# Electron affinity and minimum direct gap of sheets that contain selenium

The electron affinity and minimum direct gap listed here for 9 sheets that contain selenium are calculated values. We obtained them with LDA in VASP 6.6.1. The crystal structures were relaxed beforehand with a different method, rev-vdW-DF2.

```json
[
  {"crystal": "GeSnSe2", "form": "4 layers", "electron affinity (eV)": 4.3, "minimum direct gap (eV)": 0.8},
  {"crystal": "MoSe2", "form": "single layer", "electron affinity (eV)": 4.1, "minimum direct gap (eV)": 1.5},
  {"crystal": "GeSe", "form": "4 layers", "electron affinity (eV)": 4.0, "minimum direct gap (eV)": 0.8},
  {"crystal": "Sc2Ge2Se5", "form": "single layer", "electron affinity (eV)": 5.2, "minimum direct gap (eV)": 0.9},
  {"crystal": "SnSe", "form": "4 layers", "electron affinity (eV)": 4.0, "minimum direct gap (eV)": 0.8},
  {"crystal": "Ge2SeS", "form": "single layer", "electron affinity (eV)": 3.6, "minimum direct gap (eV)": 1.3},
  {"crystal": "Ge4Te2SeS", "form": "single layer", "electron affinity (eV)": 4.0, "minimum direct gap (eV)": 0.7},
  {"crystal": "Ge4SeS3", "form": "single layer", "electron affinity (eV)": 3.7, "minimum direct gap (eV)": 1.2},
  {"crystal": "CdPSe3", "form": "single layer", "electron affinity (eV)": 4.6, "minimum direct gap (eV)": 1.5}
]
```

Within this set, there is no clear link between electron affinity and minimum direct gap. Sc2Ge2Se5 has the largest electron affinity in the table, at 5.2 eV. The smallest electron affinity belongs to Ge2SeS, at 3.6 eV.